Crystals of space group Fm-3m that contain oxygen: lattice parameter a and density

For 14 crystals of space group Fm-3m that contain oxygen, the table gives the lattice parameter a and density as calculated with SevenNet-l3i5 in SevenNet 0.13.0.

```
crystal    a (Å)  density (g/cm³)
LaNbPb2O6  8.697              7.5
Mg6FeNiO8  8.533              4.2
NaRePb2O6  8.255              8.5
NaLaHf2O6  8.217              7.4
Ba2ZnReO6  8.214              7.5
ScTaPb2O6  8.205              8.9
ZrRuPb2O6  8.179              8.5
ScTaSn2O6  8.172              6.8
ZrFePb2O6  8.113              8.2
Sr2ZrFeO6  8.093              5.2
NiWPb2O6   8.058              9.6
RbW2O6     7.914              7.4
La2TiNiO6  7.866              6.6
Y2TiCoO6   7.637              5.7
```

The density does not follow the lattice parameter a in any clear way here. The table places LaNbPb2O6 at one end of the lattice parameter a range, with 8.697 Å, and Y2TiCoO6 at the other, with 7.637 Å. A nearly equal lattice parameter a (8.093 Å for Sr2ZrFeO6, 8.058 Å for NiWPb2O6) does not bring a similar density here, since the values are 5.2 g/cm³ and 9.6 g/cm³.